Below are 9 films that contain oxygen. For each one, CP2K calculations at the LDA level give the ionisation energy, electron affinity and band gap shown. Before these calculations, another method, PBE, relaxed the structures.

\begin{tabular}{lrrrrr}
\hline
crystal & crystal structure & film & ionisation energy (eV) & electron affinity (eV) & band gap (eV) \\
\hline
ScAlO3(11-20) & R3c & 7.6 Å & 6.94 & 3.348 & 3.6 \\
Al2O3(001) & C2/m & 22.0 Å & 6.87 & 4.192 & 2.7 \\
AlInO3(11-20) & R3c & 5.2 Å & 6.75 & 5.373 & 1.4 \\
LaAlO3(100) & I4/mcm & 8.1 Å & 6.46 & 2.815 & 3.6 \\
LaBO3(010) & P2\_1/m & 7.7 Å & 6.44 & 2.814 & 3.6 \\
ZnO(10-10) & wurtzite & 8.5 Å & 6.24 & 5.223 & 1.0 \\
Ag2O(111) & Pn-3m & 5.6 Å & 5.90 & 5.242 & 0.7 \\
TiSnPb2O6(010) & Amm2 & 16.0 Å & 5.66 & 3.740 & 1.9 \\
LaOF(110) & half-Heusler & 10.2 Å & 5.02 & 1.151 & 3.9 \\
\hline
\end{tabular}

The ionisation energy and the electron affinity show no clear relation in this table. The ionisation energy ranges from 5.02 eV for LaOF(110) up to 6.94 eV for ScAlO3(11-20). If you average the ionisation energy over the 4 crystals that contain aluminium, you get 6.75 eV. For the remaining crystals you get 5.85 eV.